Table 1 gives calculated values of lattice parameter a and density for 7 crystals of space group P-62m that contain phosphorus. The calculations used PBEsol and were run in GPAW 26.7.0. Unlike the other columns, the mean atomic mass comes from the formula alone.

```
crystal	mean atomic mass (u)	a (Å)	density (g/cm³)
SrP	59	8.009	3.568
NaSrP	47	7.611	3.159
Ti3P2S3	38	6.723	3.856
TiCrP	44	6.350	5.822
TiOsP	90	6.212	10.913
TiRuP	60	6.206	7.402
Ta6AsP5	110	5.676	11.597
```

Where the lattice parameter a is larger, the density is usually lower. A counterexample is found in SrP and NaSrP. With 8.009 Å against 7.611 Å, SrP has the larger lattice parameter a. With 3.568 g/cm³ against 3.159 g/cm³, its density is still higher than that of NaSrP. The density ranges from 3.159 g/cm³ for NaSrP to 11.597 g/cm³ for Ta6AsP5.